Here are the volume per atom and density I calculated for 9 crystals that contain molybdenum, using PBEsol as implemented in VASP. I included the mean atomic mass, though it comes from the formula alone and not from the calculations.

| crystal | mean atomic mass (u) | volume per atom (Å³) | density (g/cm³) |
|---|---|---|---|
| WMoGe (I-4m2) | 117.5 | 16.7 | 11.70 |
| TaWMoN3 (P-6) | 83.8 | 10.9 | 12.79 |
| AlMo3 (Pm-3n) | 78.7 | 14.9 | 8.76 |
| ZrCo4Mo (F-43m) | 70.5 | 12.3 | 9.48 |
| Cr2WMoN4 (P2/m) | 55.0 | 8.9 | 10.22 |
| Zr2MoN3 (P-3m1) | 53.4 | 11.1 | 7.98 |
| ZrAlMo4N6 (P-3m1) | 48.8 | 9.9 | 8.18 |
| MoS3 (Imma) | 48.0 | 18.6 | 4.29 |
| Zr3MoO8 (C222) | 41.5 | 13.8 | 4.99 |

No crystal in the table has a density above that of TaWMoN3, which is 12.79 g/cm³, or below that of MoS3, which is 4.29 g/cm³. The mean atomic mass and the density broadly go together here, so that a higher mean atomic mass usually comes with a higher density.

Not every pair fits, though. AlMo3 has a mean atomic mass of 78.7 u and Cr2WMoN4 one of 55.0 u, so AlMo3 is the one with the higher mean atomic mass, and still its density of 8.76 g/cm³ is lower than the 10.22 g/cm³ of Cr2WMoN4. Although the atoms of AlMo3 are heavier than those of Cr2WMoN4, AlMo3 is less dense. The reason is the volume per atom: 14.9 Å³ for AlMo3 against 8.9 Å³ for Cr2WMoN4. Density is mean atomic mass over volume per atom, so the extra room more than makes up for the heavier atoms. A similar mean atomic mass does not guarantee a similar density: ZrAlMo4N6 and MoS3 have mean atomic masses of 48.8 u and 48.0 u but densities of 8.18 g/cm³ and 4.29 g/cm³.